Computed change in volume per atom and distance to the site's neighbours of selected point defects in crystals that contain indium

For 15 point defects in crystals that contain indium, the change in volume per atom and distance to the site's neighbours were calculated with PBEsol, using the unnamed code, and are listed in the table.

```
crystal     crystal structure                                                                 defect  change in volume (%)  mean distance to neighbours (Å)
GaIn2AsP2                  Cc                                                                 25% Sn                 2.566                             2.62
Ga3InN4                P6_3mc                                             Ge-doped, cell of 32 atoms                 0.805                             1.91
GaInSb2                  P3m1                                             Pb-doped, cell of 36 atoms                 1.096                             2.91
AlGa2In3N6               P3m1                                             Sn-doped, cell of 36 atoms                 1.827                             2.10
InCdSbTe                  R3m                                             Bi-doped, cell of 28 atoms                 0.988                             2.87
GaInN2                  P-4m2                        25% Eu, −0.5% biaxial strain in the (001) plane                 2.446                             2.22
In2Ag9Sn                 P2/m                                             Mg-doped, cell of 24 atoms                 0.614                             2.95
InGaZnO4                  R3m                                             Mg-doped, cell of 28 atoms                -1.693                             2.15
InAs              zinc blende                                                                12.5% B                -7.578                             2.22
In5Bi2P3                I-4m2                                                                 10% Si                -2.439                             2.49
Al4In3As7                 R3m                                              P-doped, cell of 42 atoms                -0.512                             2.43
Ga2InAs3                   Cm  Se-doped, +0.8% biaxial strain in the (10-10) plane, cell of 24 atoms                 1.150                             2.60
Ti2InN               P6_3/mmc                                             Se-doped, cell of 32 atoms                 4.489                             2.34
In2Ag3BiO6               C2/m                                             Ti-doped, cell of 36 atoms                -1.400                             2.00
Sc2GaInO6                  R3                                             Cd-doped, cell of 40 atoms                 2.355                             2.22
```

Knowing the distance to the site's neighbours of a crystal here says little about its change in volume per atom. On average, the change in volume per atom is 2.392 % for the 4 crystals that contain nitrogen, and -0.441 % for the rest. The largest change in volume per atom in the table belongs to Se-doped Ti2InN, at 4.489 %, and the smallest to InAs with 12.5% B, at -7.578 %.